**Fermi velocities in crystals of two elements**

Below you find the Fermi velocities of 21 crystals of two elements. None of these values were measured. They were calculated with LAK in VASP. The structures used here were not relaxed with the same method. They were relaxed beforehand with PBEsol. The average atomic mass is given for reference. It follows from the formula of each crystal.

```
crystal	structure	mean atomic mass (u)	mean Fermi velocity (×10⁵ m/s)
Si3C	P3m1	24.1	5.1
Si3C	Fmm2	24.1	5.8
AlNi	R-3m	42.8	6.5
RhO2	fluorite	45.0	4.6
MoN	WC type	55.0	6.6
YSi	Cmcm	58.5	5.0
NiCu	WC type	61.1	3.8
NiCu2	I4/mmm	61.9	5.3
CoCu3	Cmmm	62.4	5.8
MoP	NiAs type	63.5	6.3
NiGe	zinc blende	65.7	8.2
AgS	C2/c	70.0	5.9
BaSi	Cmcm	82.7	3.0
NiAg	NiAs type	83.3	4.5
TaNi3	I4/mmm	89.3	4.6
NiAg3	P4/mmm	95.6	6.1
AgMo	Cmmm	101.9	5.5
TaAl	CsCl type	104.0	4.8
TaMo3	P4/mmm	117.2	7.2
TaCu	R-3m	122.2	5.8
TaAs	wurtzite	127.9	4.2
```

Which crystal has the highest Fermi velocity? The answer is NiGe, with 8.2 ×10⁵ m/s. The lowest Fermi velocity is found for BaSi, with 3.0 ×10⁵ m/s. The mean atomic mass does not rise or fall in any clear way with the Fermi velocity. For these crystals, the two seem unrelated.

Look at Si3C (Fmm2) and AgS. They nearly share the same Fermi velocity: 5.8 ×10⁵ m/s against 5.9 ×10⁵ m/s. But the mean atomic mass of Si3C (Fmm2) is 24.1 u, while that of AgS is 70.0 u. Now split the table into two groups. 4 crystals contain molybdenum. Their mean Fermi velocity is 6.4 ×10⁵ m/s. The remaining crystals have a mean Fermi velocity of 5.2 ×10⁵ m/s.